## Effective electron mass, band gap and effective hole mass: values for crystals of four elements

Calculations with PBE in Quantum ESPRESSO supplied the effective electron mass, band gap and effective hole mass shown below for 7 crystals of four elements. Before these calculations, the structures were relaxed with r2SCAN. The mean atomic mass is not a calculated result but follows directly from the formula.

```
crystal    structure  mean atomic mass (u)  electron mass (mₑ)  band gap (eV)  hole mass (mₑ)
La2ScAlO6     P4/mmm                  44.6                0.59          2.957            0.77
GaB2PN2         P3m1                  25.1                0.33          0.834            0.38
La2ScAlO6       I4/m                  44.6                0.68          3.551            1.00
ScAlBi2O6     P4/mmm                  58.6                0.17          0.910            1.47
CsPbBrCl2     P4/mmm                  98.2                0.22          1.773            0.19
Zr2HfTiO8      I-42m                  44.7                2.98          3.455            1.65
CsPbBr2Cl     P4/mmm                 107.1                0.22          1.723            0.17
```

No crystal in the table exceeds the effective electron mass of Zr2HfTiO8, which is 2.98 mₑ, and none falls below that of ScAlBi2O6, which is 0.17 mₑ. A larger effective electron mass generally goes with a larger band gap in this table, with some exceptions. Compared with CsPbBrCl2, GaB2PN2 has the larger effective electron mass (0.33 mₑ against 0.22 mₑ) and yet the smaller band gap (0.834 eV against 1.773 eV). As a rule, PBE gives band gaps smaller than the measured values.